The table below lists mean nearest-neighbour distance and density of states near the Fermi level for 10 films with (110) faces. All values were calculated with PBEsol in VASP 6.6.1.

| crystal | crystal structure | film | mean nearest-neighbour distance (Å) | DOS within 0.2 eV of the Fermi level (states/eV per atom) |
|---|---|---|---|---|
| V2PtIr(110) | – | 8 Å, Pt at the surface | 2.585 | 1.29 |
| CoNiSi2(110) | P4/mmm | 7.8 Å | 2.332 | 0.58 |
| NiSi(110) | P2_13 | 9.5 Å | 2.295 | 0.41 |
| CoNiB2(110) | Amm2 | 5.2 Å | 1.920 | 0.45 |
| ReTe2(110) | Pa-3 | 9.2 Å | 2.608 | 0.70 |
| NbAs2(110) | I4/mmm | 9.6 Å | 2.629 | 0.40 |
| MgGaIn2(110) | I-4m2 | 6.6 Å | 3.038 | 0.48 |
| AuSn(110) | – | 15 Å, Au at the surface | 2.949 | 0.42 |
| Pt(110) | fcc | 9.7 Å | 2.671 | 1.80 |
| GdN(110) | rock salt | 8.7 Å | 2.332 | 0.16 |

The mean nearest-neighbour distance ranges from 1.920 Å for CoNiB2(110) to 3.038 Å for MgGaIn2(110). Knowing the density of states near the Fermi level of a crystal here tells you little about its mean nearest-neighbour distance.